The table below lists the maximum gap near the Fermi level and maximum atomic spin moment of 7 point defects in crystals that contain tantalum, as calculated with PW91 in SIESTA 5.4.2. Structural relaxation was carried out in advance with PBEsol, not with the method used for the values reported here.

| crystal | crystal structure | defect | max. gap near the Fermi level (eV) | max. spin moment of an atom (μB) |
|---|---|---|---|---|
| Li2TaSbO6 | R3 | Sb vacancy, cell of 39 atoms | 1.746 | 0.925 |
| TaNbO5 | Pmc2_1 | Ta vacancy, cell of 27 atoms | 1.724 | 1.391 |
| K3Ta2NbB2O12 | Amm2 | O vacancy (site 4 of 7), cell of 39 atoms | 2.474 | 0.616 |
| Mg2TaMoO6 | R3 | Mo vacancy, cell of 39 atoms | 1.774 | 1.522 |
| LaYTa2O8 | C2 | Mo-doped, cell of 48 atoms | 2.512 | 0.732 |
| Li2TaNbO6 | R3 | Li vacancy (site 2 of 2), cell of 39 atoms | 4.053 | 0.067 |
| YTaO4 | P2/c | Y vacancy, cell of 23 atoms | 3.085 | 0.533 |

In general, crystals with a larger maximum atomic spin moment have a smaller maximum gap near the Fermi level, although the relation is not strict. The tendency is not followed by the Mo vacancy in Mg2TaMoO6 and the Sb vacancy in Li2TaSbO6. Here the Mo vacancy in Mg2TaMoO6 has the larger maximum atomic spin moment, 1.522 μB compared with 0.925 μB, while its maximum gap near the Fermi level of 1.774 eV is larger than the value of 1.746 eV for the Sb vacancy in Li2TaSbO6. At 4.053 eV, the maximum gap near the Fermi level of the Li vacancy in Li2TaNbO6 is the largest in this set. That of the Ta vacancy in TaNbO5, at 1.724 eV, is the smallest.